### Crystals that contain tellurium: densities of states near the Fermi level

For 15 crystals that contain tellurium, the table gives densities of states near the Fermi level. The values come from LDA calculations that I run in GPAW. The geometries are those relaxed with r2SCAN+D3(BJ), a separate step with another method. No calculation goes into the mean atomic mass. The formula fixes it.

| crystal | structure | mean atomic mass (u) | DOS within 0.2 eV of the Fermi level (states/eV per atom) |
|---|---|---|---|
| SnTeS | P6_3mc | 93 | 0.62 |
| TaWTe2S2 | P-6m2 | 114 | 0.59 |
| TaPt2Te6 | C2/m | 149 | 0.52 |
| NbWTeSe3 | P3m1 | 107 | 0.52 |
| PtTe | R-3m | 161 | 0.47 |
| NbSnTe4 | C2/m | 120 | 0.44 |
| CuTe | Pmmn | 96 | 0.40 |
| ZrTe3 | P2_1/m | 119 | 0.33 |
| SnTeS | P3m1 | 93 | 0.32 |
| Zr3Te5Se | R3 | 110 | 0.29 |
| TiPtTe2Se2 | Pm | 109 | 0.25 |
| HfPtTe2Se2 | P2/m | 131 | 0.24 |
| HfPtTeSe3 | Pm | 123 | 0.19 |
| HfTeS | P2_1/m | 113 | 0.12 |
| Hf2TeSe2S | Pm | 112 | 0.10 |

The density of states near the Fermi level is highest for SnTeS (P6_3mc), at 0.62 states/eV per atom, and lowest for Hf2TeSe2S, at 0.10 states/eV per atom. In this table, the mean atomic mass does not follow the density of states near the Fermi level in any clear way. The mean density of states near the Fermi level is 0.16 states/eV per atom among the crystals that contain hafnium (there are 4) and 0.43 states/eV per atom among the others.